Calculated transverse speed of sound, elastic constant C13, shear modulus and band gap for crystals that contain potassium

Here are transverse speed of sound, elastic constant C13, shear modulus and band gap for 14 crystals that contain potassium. Every value was calculated with PBEsol, using Quantum ESPRESSO 7.5.

```
crystal   structure  transverse speed of sound (km/s)  C13 (GPa)  shear modulus (GPa)  band gap (eV)
KHgAs3O6         R3                              1.27      17.44                 7.01          1.440
K2CuBr4      P4/mmm                              1.46       7.65                 7.27          0.000
K4CdSb2        R-3m                              1.48       6.49                 6.18          0.841
Rb2KTaO8      I-42m                              1.73      17.08                13.44          3.212
KMgBi        P4/nmm                              1.75      12.46                13.96          0.462
KZnSb        P4/nmm                              1.76      16.73                13.94          0.000
K2HgO2       I4/mmm                              1.79      21.97                15.88          2.144
KYTe2          R-3m                              2.00      18.98                18.56          1.096
K2IBrO6         R3m                              2.02      13.66                15.17          2.760
K4SeS          R-3m                              2.09      13.69                 9.36          2.184
KTlO2          R-3m                              2.14      47.17                33.69          0.961
K2CdH4       I4/mmm                              2.37      14.59                16.38          0.969
KHF2         I4/mcm                              2.48      15.06                15.03          7.096
KLaS2          R-3m                              2.59      23.56                24.06          2.522
```

KTlO2 has the highest shear modulus here (33.69 GPa), and K4CdSb2 the lowest (6.18 GPa). Crystals with a higher transverse speed of sound mostly have a higher shear modulus as well, though not in every case. Compare KHF2 with KYTe2: KHF2 has the higher transverse speed of sound, 2.48 km/s against 2.00 km/s, while its shear modulus of 15.03 GPa is lower than the 18.56 GPa of KYTe2. Some of the crystals listed exist only on paper, and calculations of this kind do not settle whether all of them can be made.